**Density and elastic constant C12, computed for crystals with the fluorite structure**

Calculations with PBE in GPAW gave the density and elastic constant C12 of 8 crystals with the fluorite structure shown in the table.

<table>
<tr><th>crystal</th><th>density (g/cm³)</th><th>C12 (GPa)</th></tr>
<tr><td>NiAs2</td><td>6.864</td><td>86.5</td></tr>
<tr><td>TiO2</td><td>4.693</td><td>78.9</td></tr>
<tr><td>NiCu2</td><td>7.418</td><td>112.7</td></tr>
<tr><td>NiPt2</td><td>15.545</td><td>177.5</td></tr>
<tr><td>HfO2</td><td>10.567</td><td>102.0</td></tr>
<tr><td>FeCu2</td><td>6.901</td><td>105.5</td></tr>
<tr><td>ZrS2</td><td>4.212</td><td>50.1</td></tr>
<tr><td>LaH2</td><td>5.158</td><td>48.8</td></tr>
</table>

The highest density in the table is that of NiPt2 (15.545 g/cm³), the lowest that of ZrS2 (4.212 g/cm³). Crystals with a higher density tend to have a higher elastic constant C12. HfO2 and NiCu2 do not follow this tendency. The density of HfO2 is higher (10.567 g/cm³ vs. 7.418 g/cm³), yet its elastic constant C12 is lower than that of NiCu2 (102.0 GPa vs. 112.7 GPa).